The table below lists the calculated band gap and volume per atom of 8 crystals that contain oxygen. All values were obtained with PBEsol in the unnamed code.

| crystal | structure | band gap (eV) | volume per atom (Å³) |
|---|---|---|---|
| SrO | P6_3/mmc | 2.6 | 19.85 |
| LaNbO4 | C2/c | 3.6 | 13.58 |
| Cu2O | Pn-3m | 0.6 | 12.55 |
| CuO2 | fluorite | 0.0 | 8.97 |
| InHO2 | Pmn2_1 | 2.0 | 9.94 |
| ZrO2 | P2_1/c | 3.6 | 11.63 |
| ZrO2 | P4_2/nmc | 4.0 | 11.09 |
| WO3 | P4/nmm | 0.6 | 13.89 |

No clear connection between the volume per atom and the band gap can be seen in these data.